The table covers 10 films with (001) faces. For each one it lists the density of states near the Fermi level and work function, as calculated in the unnamed code with r2SCAN. Before these calculations, the structures had been relaxed with PBEsol, which is not the method used for the values here.

```
crystal        crystal structure                     film  DOS within 0.2 eV of the Fermi level (states/eV per atom)  work function (eV)
YNi(001)                    Pnma                    5.4 Å                                                       0.52                2.97
ZrVP(001)                   Pnma                   11.7 Å                                                       0.71                3.84
MgHg2(001)                     –  14 Å, Hg at the surface                                                       0.37                4.04
TaW6(001)                   C2/m                   14.0 Å                                                       0.52                4.09
NiSbSe(001)                P2_13                   12.1 Å                                                       0.42                4.70
Pd4S(001)                P-42_1c                    8.3 Å                                                       0.56                4.70
FeCo(001)                   Imma                   15.9 Å                                                       0.51                4.91
Ni2RuSi6(001)               Immm                   17.4 Å                                                       0.29                5.13
NiB(001)                    Cmcm                    5.9 Å                                                       0.30                5.25
NiPt3(001)                  C2/c                    4.4 Å                                                       0.90                5.47
```

Of all the crystals listed, NiPt3(001) has the largest work function (5.47 eV) and YNi(001) the smallest (2.97 eV). For this set of crystals, density of states near the Fermi level and work function appear to be unrelated. The density of states near the Fermi level hardly differs between YNi(001) (0.52 states/eV per atom) and FeCo(001) (0.51 states/eV per atom). The work function, on the other hand, does: 2.97 eV against 4.91 eV.